Here we gather the calculated electron affinity and ionisation energy of 10 films with (10-10) faces. Every value was obtained with PBE using CP2K 2026.2. The structures used here were not relaxed with the same method but had been relaxed beforehand with PBEsol.

| crystal | crystal structure | film | electron affinity (eV) | ionisation energy (eV) |
|---|---|---|---|---|
| LiBr(10-10) | wurtzite | 7.2 Å | 2.110 | 7.14 |
| BN(10-10) | wurtzite | 8.8 Å | 2.677 | 6.45 |
| AlN(10-10) | wurtzite | 16.2 Å | 2.887 | 5.73 |
| CuCl(10-10) | wurtzite | 12.9 Å | 4.164 | 5.24 |
| BP(10-10) | wurtzite | 8.3 Å | 4.409 | 5.12 |
| SiC(10-10) | wurtzite | 10.7 Å, H-capped | 2.122 | 4.96 |
| Cs3RbI2Br2(10-10) | R-3m | 7.4 Å | 1.848 | 4.52 |
| Pb3Te2Se(10-10) | P-3m1 | 15.5 Å | 3.880 | 4.36 |
| Ge(10-10) | P6_3/mmc | 3.5 Å, H-capped | 2.868 | 4.35 |
| Pb2SeS(10-10) | R-3m | 6.1 Å | 4.106 | 4.24 |

The two ends of the table in electron affinity are BP(10-10), with 4.409 eV, and Cs3RbI2Br2(10-10), with 1.848 eV, the former having the largest electron affinity and the latter the smallest electron affinity. The ionisation energy does not appear to follow the electron affinity in any clear way for these crystals. Although LiBr(10-10) and SiC(10-10) hardly differ in electron affinity (2.110 eV and 2.122 eV), they are clearly apart in ionisation energy, the values being 7.14 eV for LiBr(10-10) and 4.96 eV for SiC(10-10).